Computed density and maximum zone-centre phonon frequency without LO shift of crystals of space group Imm2 that contain sulfur

Each row is one of 13 crystals of space group Imm2 that contain sulfur. The columns hold density and maximum zone-centre phonon frequency without LO shift. The values come from PET-OMAD-S calculations run in UPET.

```
crystal     density (g/cm³)  max. phonon at Γ, no LO shift (cm⁻¹)
Hg3TeSeS              7.896                                218.09
Hg5Te4S               7.888                                238.25
Hg3SeS2               7.796                                271.00
Cd5TeSe2S2            5.454                                271.62
Cd2HgSeS2             6.051                                277.37
Sc2GeTe2S2            4.759                                288.16
GeSb2Te2S2            5.529                                293.97
ZnCdHgS3              5.730                                295.48
Zn3Hg2SeS4            6.052                                302.47
Zn2HgSeS2             5.972                                311.61
MgCd4Se4S             5.060                                324.48
MgCd2Se2S             4.640                                329.50
MgCd2S3               3.990                                336.87
```

Where the density is higher, the maximum zone-centre phonon frequency without LO shift is usually lower. Zn3Hg2SeS4 and Cd5TeSe2S2 run against this tendency. The density of Zn3Hg2SeS4 is higher, at 6.052 g/cm³ against 5.454 g/cm³. Yet its maximum zone-centre phonon frequency without LO shift is higher, at 302.47 cm⁻¹ against 271.62 cm⁻¹. Zn2HgSeS2 and Sc2GeTe2S2 likewise break the pattern. The density is higher for Zn2HgSeS2 (5.972 g/cm³) than for Sc2GeTe2S2 (4.759 g/cm³). The maximum zone-centre phonon frequency without LO shift of Zn2HgSeS2 (311.61 cm⁻¹) is still higher than that of Sc2GeTe2S2 (288.16 cm⁻¹).